Density of states near the Fermi level and degree of spin polarisation near the Fermi level across a set of crystals that contain titanium

In this section we turn to 16 crystals that contain titanium, whose density of states near the Fermi level and degree of spin polarisation near the Fermi level were calculated with PBEsol using Quantum ESPRESSO 7.5 and are set out in the table below.

```
crystal             DOS within 0.2 eV of the Fermi level (states/eV per atom)  degree of spin polarisation (%)
TiVFe2 (P4/mmm)                                                           0.9                            58.27
HfTi2CrN4 (Pmmm)                                                          0.4                             5.43
Ti2O3 (R3m)                                                               0.6                            15.17
TiBO3 (R-3c)                                                              0.6                            99.99
TiAlFe2 (Heusler)                                                         0.9                            76.35
Ti2MnCoSb2 (R3m)                                                          0.9                            73.59
TiFeO3 (R-3)                                                              0.4                           100.00
TiNbCu3 (I4mm)                                                            0.6                             1.31
ScTi2FeO6 (R3)                                                            0.4                            99.62
Ti2CrCN2 (P-3m1)                                                          0.3                            17.71
ZrTiCoSi2 (I-4m2)                                                         0.9                            32.49
Ti3Se4 (C2/m)                                                             0.8                             7.15
TiAu (WC type)                                                            1.1                             5.46
Ti3InO6 (R3)                                                              0.6                            40.72
TiRuBi2O6 (P4/mmm)                                                        0.5                            15.06
TiV2RuO6 (R3)                                                             0.5                            70.63
```

The degree of spin polarisation near the Fermi level and the density of states near the Fermi level of these crystals do not appear to be related in any clear way. The highest degree of spin polarisation near the Fermi level in the table belongs to TiFeO3 and the lowest to TiNbCu3, the two values being 100.00 % and 1.31 %.